## Table of volume per atom and density of states near the Fermi level for crystals of space group P4/mmm

The table lists 14 crystals of space group P4/mmm with their volume per atom and density of states near the Fermi level. All values were calculated with PBE in VASP 6.6.1.

```
crystal	volume per atom (Å³)	DOS within 0.2 eV of the Fermi level (states/eV per atom)
MgSnTeS	26.1	0.09
NbRuPb2O6	13.2	0.28
HgPd	18.1	0.28
Al4CuAg	17.9	0.33
FeGe2	14.7	0.50
CsCu4As3	21.4	0.51
SrRuNO2	12.5	0.59
SrHfZn2	22.5	0.62
Mn2PdIr	14.7	0.73
FeMo	13.7	0.82
La2ZnAu	26.9	0.94
MnFe2Co	11.3	0.97
La2ZnPd	25.8	1.00
TiRh	15.0	1.26
```

Of all crystals here, TiRh has the highest density of states near the Fermi level. Its value is 1.26 states/eV per atom. The lowest density of states near the Fermi level belongs to MgSnTeS, with 0.09 states/eV per atom. No clear pattern connects the density of states near the Fermi level with the volume per atom in this table.